### Data: effective hole mass, effective electron mass and band gap of crystals of four elements

The table lists effective hole mass, effective electron mass and band gap for 6 crystals of four elements, calculated with optB88-vdW in VASP. The crystal structures were relaxed beforehand with HSE06.

| crystal | structure | hole mass (mₑ) | electron mass (mₑ) | band gap (eV) |
|---|---|---|---|---|
| ZnAl4As4Se | R3m | 0.290 | 0.12 | 1.52 |
| MgAl4As4Se | R3m | 0.319 | 0.35 | 1.47 |
| Mg2GaAgSe4 | I-42m | 0.453 | 0.14 | 1.39 |
| Ca2GaAgSe4 | I-42m | 2.129 | 0.20 | 1.24 |
| CaAl4As4Se | R3m | 0.305 | 0.13 | 1.11 |
| Al4HgAs4Se | R3m | 0.253 | 0.09 | 1.00 |

Effective hole mass and effective electron mass tend to rise together: where effective hole mass is larger, effective electron mass is mostly larger. Against the tendency: effective hole mass 0.453 mₑ for Mg2GaAgSe4 and 0.319 mₑ for MgAl4As4Se, effective electron mass 0.14 mₑ and 0.35 mₑ. The effective electron mass of Mg2GaAgSe4 is thus smaller despite its larger effective hole mass. MgAl4As4Se has the largest effective electron mass in the table (0.35 mₑ), Al4HgAs4Se the smallest (0.09 mₑ).

Some of these crystals exist only on paper. The calculations do not show whether each can be made.